## Crystals that contain oxygen and their maximum atomic spin moments

For 8 crystals that contain oxygen we compute the maximum atomic spin moments with PBEsol+U, using VASP, and collect the results in the table below. The geometries rest on LDA, with which we relax each crystal before the calculations reported here. The column of mean atomic masses follows from the formulas and owes nothing to the calculations.

```
crystal	structure	mean atomic mass (u)	max. spin moment of an atom (μB)
MnO	I-4m2	35.47	4.41
FeO	I-4m2	35.92	3.56
Sr2CrMoO6	P4/mmm	41.92	2.77
Sr2MnMoO6	P4/mmm	42.21	3.65
BaEuTi2O6	I-42m	48.10	6.68
HfVO4	P-4m2	48.90	1.05
EuTiO3	I4/mcm	49.56	6.66
Ta2NbMoO8	Cmm2	56.56	2.02
```

We find no clear connection between the maximum atomic spin moment and the mean atomic mass of these crystals. The maximum atomic spin moment spans a range from 1.05 μB for HfVO4 to 6.68 μB for BaEuTi2O6.